This entry gives the calculated band gap and mean nearest-neighbour distance for 11 films that contain indium, obtained with WC in SIESTA.

| crystal | crystal structure | film | band gap (eV) | mean nearest-neighbour distance (Å) |
|---|---|---|---|---|
| InSn(010) | – | 10 Å, In at the surface | 0.00 | 3.2047 |
| AlIn2Sn3(010) | – | 10 Å, Al at the surface | 0.00 | 2.9722 |
| In2TlSn3(010) | – | 10 Å, Tl at the surface | 0.00 | 3.2131 |
| GaInBi2(11-20) | R-3m | 4.3 Å | 0.00 | 2.8653 |
| In2CdSn3(010) | – | 10 Å, Cd at the surface | 0.00 | 3.0952 |
| InAg5(10-10) | – | 7 Å, In at the surface | 0.00 | 2.8491 |
| GaIn2P3(100) | I-4m2 | 6.1 Å | 0.38 | 2.4702 |
| AlIn2N3(100) | – | 10 Å, In at the surface | 0.90 | 1.9791 |
| AlGaInN3(100) | – | 10 Å, Ga at the surface | 1.10 | 1.9461 |
| ScAlInN3(100) | – | 10 Å, Sc at the surface | 1.64 | 1.9720 |
| AlInAs2(11-20) | R3m | 4.2 Å | 1.74 | 2.4790 |

In most pairs of crystals, the one with the larger band gap has the smaller mean nearest-neighbour distance. One exception involves AlInAs2(11-20) and AlIn2N3(100). The band gap of AlInAs2(11-20) (1.74 eV) exceeds that of AlIn2N3(100) (0.90 eV), while its mean nearest-neighbour distance (2.4790 Å) is larger than that of AlIn2N3(100) (1.9791 Å).